Calculations with PET-OMat-S, run in UPET 0.3.1, supplied the density, Poisson's ratio and Young's modulus of the 10 crystals of three elements collected in the table below.

```
crystal      structure  density (g/cm³)  Poisson's ratio  Young's modulus (GPa)
Hf3TiMo8         P-4m2            10.51             0.36                  162.7
PtIrSi    half-Heusler            15.05             0.33                  225.5
Sr2Pd3Pt          R-3m             9.22             0.32                   92.0
MnFe6Ge         P4/mmm             8.35             0.32                  179.4
HfMoO4            P2_1             8.15             0.30                  253.1
ThNi2Si2        I4/mmm             8.49             0.29                  187.3
CrRu6Mo           Pmm2            11.36             0.28                  353.5
Hf7CN6            R-3m            13.54             0.26                  362.7
CsMg4P3         P4/mmm             2.62             0.24                   46.2
Ca3AsBr3         Pm-3m             3.40             0.22                   57.4
```

CsMg4P3 has the lowest density in the table (2.62 g/cm³), and PtIrSi the highest (15.05 g/cm³). Broadly speaking, a higher Young's modulus goes hand in hand with a higher density in this table. The comparison between HfMoO4 and Hf3TiMo8 breaks the pattern. The Young's modulus is 253.1 GPa for HfMoO4 and 162.7 GPa for Hf3TiMo8, but the density of HfMoO4, 8.15 g/cm³, is lower than the 10.51 g/cm³ found for Hf3TiMo8.